## Computed energy above the bulk and ionisation energy across single layers

In the following table, 11 single layers are compared by their energy above the bulk and ionisation energy, each value calculated with r2SCAN+D3(BJ) in GPAW 26.7.0.

| crystal | energy above the bulk (J/m²) | ionisation energy (eV) |
|---|---|---|
| Bi2S3 | 0.294 | 6.613 |
| Hf2SeS3 | 0.317 | 6.366 |
| Hf2SnS6 | 0.299 | 6.907 |
| ZnGeCl6 | 0.177 | 8.039 |
| GaIn5Te3Se3 | 0.241 | 5.851 |
| HfTeS | 0.277 | 5.070 |
| In2Te5 | 0.297 | 5.205 |
| Zr2HfSe6 | 0.341 | 5.958 |
| InSb2S4Cl | 0.441 | 6.216 |
| PtSn2S6 | 0.310 | 6.637 |
| Hf3Te2Se2S2 | 0.314 | 4.981 |

Judging from these values, energy above the bulk and ionisation energy are not related in any evident manner. A mean ionisation energy of 5.277 eV is found for the 4 crystals that contain tellurium, compared with 6.677 eV for the others. ZnGeCl6 has the highest ionisation energy in the table, 8.039 eV, and Hf3Te2Se2S2 the lowest ionisation energy, 4.981 eV. For Bi2S3, the energy above the bulk is 0.294 J/m² and the ionisation energy is 6.613 eV. For In2Te5, the energy above the bulk is nearly the same at 0.297 J/m², while the ionisation energy is clearly different at 5.205 eV.